### Crystals of space group P-42m: lattice parameter a, density and band gap

We ran PBEsol calculations in SIESTA 5.4.2 on 15 crystals of space group P-42m, and what you see in the table are the resulting lattice parameter a, density and band gap. The mean atomic mass column is just worked out from the formula of each crystal.

| crystal | mean atomic mass (u) | a (Å) | density (g/cm³) | band gap (eV) |
|---|---|---|---|---|
| Si14GePb | 42.1 | 5.55 | 3.267 | 0.0 |
| Ga4As2PN | 59.2 | 5.34 | 5.137 | 0.0 |
| Mg3Cd3As4 | 71.0 | 6.32 | 4.756 | 0.0 |
| Mg3Cd3Sb4 | 89.7 | 6.74 | 4.990 | 0.0 |
| Si6SnPb | 61.8 | 5.75 | 4.268 | 0.0 |
| ZnCdHg2Te4 | 136.2 | 6.36 | 7.026 | 0.3 |
| Mg3Cd3P4 | 53.4 | 6.12 | 3.923 | 0.3 |
| Y2GaInN4 | 52.3 | 5.05 | 5.527 | 0.4 |
| AlGa2InAs4 | 72.6 | 5.79 | 4.943 | 0.5 |
| Al4SbAs2P | 51.3 | 5.78 | 3.532 | 0.6 |
| LiVCu2S4 | 39.2 | 5.34 | 3.097 | 1.0 |
| Zn2CdHgS4 | 71.5 | 5.58 | 5.335 | 1.1 |
| Li2VCuS4 | 32.1 | 5.91 | 2.290 | 1.2 |
| Al2GaInN4 | 36.8 | 4.58 | 5.124 | 2.0 |
| Al2InBN4 | 29.5 | 4.39 | 4.734 | 2.1 |

For lattice parameter a, the two ends are Mg3Cd3Sb4 at 6.74 Å and Al2InBN4 at 4.39 Å. Now compare mean atomic mass with lattice parameter a: crystals with a higher mean atomic mass mostly have a larger lattice parameter a too. Not every crystal fits, though. Ga4As2PN has a mean atomic mass of 59.2 u against 32.1 u for Li2VCuS4, but its lattice parameter a, at 5.34 Å, is smaller than the 5.91 Å of Li2VCuS4. For the lattice parameter a, the 4 crystals that contain nitrogen give a mean of 4.84 Å, and all the others a mean of 5.93 Å. Look at Mg3Cd3P4 6.12 Å, Mg3Cd3As4 6.32 Å, Mg3Cd3Sb4 6.74 Å. Going down the group, the lattice parameter a rises every time.